# Summary of density and mean nearest-neighbour distance in crystals of space group P1

The table lists the density and mean nearest-neighbour distance of 6 crystals of space group P1, calculated with SevenNet-0+D3(BJ) in SevenNet 0.13.0. Mean atomic masses come from the chemical formulas, not from the calculations.

```
crystal      density (g/cm³)  mean nearest-neighbour distance (Å)  mean atomic mass (u)
Hf3TiSe8                7.78                                 2.62                101.26
ZnBe2Cd3O6              5.97                                 1.83                 43.05
ZnBe2Cd3Te6             5.73                                 2.53                 98.85
ZnBe2Cd3Se6             5.34                                 2.36                 74.54
ZnBe2Cd3S6              4.27                                 2.23                 51.08
GaB5AsN5                3.00                                 1.54                 22.39
```

The largest mean nearest-neighbour distance in the table belongs to Hf3TiSe8 (2.62 Å), the smallest to GaB5AsN5 (1.54 Å). Every crystal holds the same rank for mean atomic mass as for mean nearest-neighbour distance.